## Calculated longitudinal speed of sound and volume per atom for crystals that contain tellurium

Each row gives longitudinal speed of sound and volume per atom for one of 18 crystals that contain tellurium. The numbers were calculated with SevenNet-0, using SevenNet.

\begin{tabular}{lrrr}
\hline
crystal & structure & longitudinal speed of sound (km/s) & volume per atom (Å³) \\
\hline
BaTiTe3 & P6\_3/mmc & 2.396 & 32.08 \\
MgPdTe4 & P2\_1/c & 2.820 & 27.05 \\
Cd3Pb3Te3Se2S & Cm & 2.960 & 28.56 \\
SnPb3Te3Se & P4/mmm & 3.018 & 33.54 \\
Cd2TeSe & P-4m2 & 3.023 & 33.06 \\
MgHgTeSe & P3m1 & 3.048 & 32.36 \\
In2TeSe & P4/mmm & 3.067 & 28.79 \\
Cu2HgSiTe3S & Cm & 3.071 & 26.46 \\
Sn6Te5Se & C2/m & 3.275 & 32.03 \\
MgCdTe2 & P-4m2 & 3.335 & 35.38 \\
Zn2AlCuTe4 & Ama2 & 3.607 & 28.78 \\
Be7HgTe8 & Pm & 3.655 & 24.16 \\
Zn4TeSe3 & P3m1 & 3.848 & 25.09 \\
Cu7HgTe2S6 & P3m1 & 3.883 & 20.30 \\
Li2Ga2TeS3 & C2 & 3.980 & 22.64 \\
Be3CdTe2S2 & Cmm2 & 4.329 & 21.18 \\
La3YTe4O4 & C2 & 4.355 & 23.27 \\
Sr2TeO5 & C2/c & 5.298 & 14.79 \\
\hline
\end{tabular}

Of all entries, MgCdTe2 has the largest volume per atom, 35.38 Å³. Sr2TeO5 has the smallest one, 14.79 Å³. On the whole, the longitudinal speed of sound is lower in crystals whose volume per atom is larger.

An example against the trend: MgCdTe2 has a volume per atom of 35.38 Å³, MgPdTe4 one of 27.05 Å³. The longitudinal speed of sound of MgCdTe2 is 3.335 km/s, which is higher than 2.820 km/s for MgPdTe4. Averaged over the 7 crystals that contain selenium, the volume per atom is 30.49 Å³. For the rest it is 25.10 Å³.

Calculations of this kind do not show whether all of these crystals can be made. Some of them exist only on paper.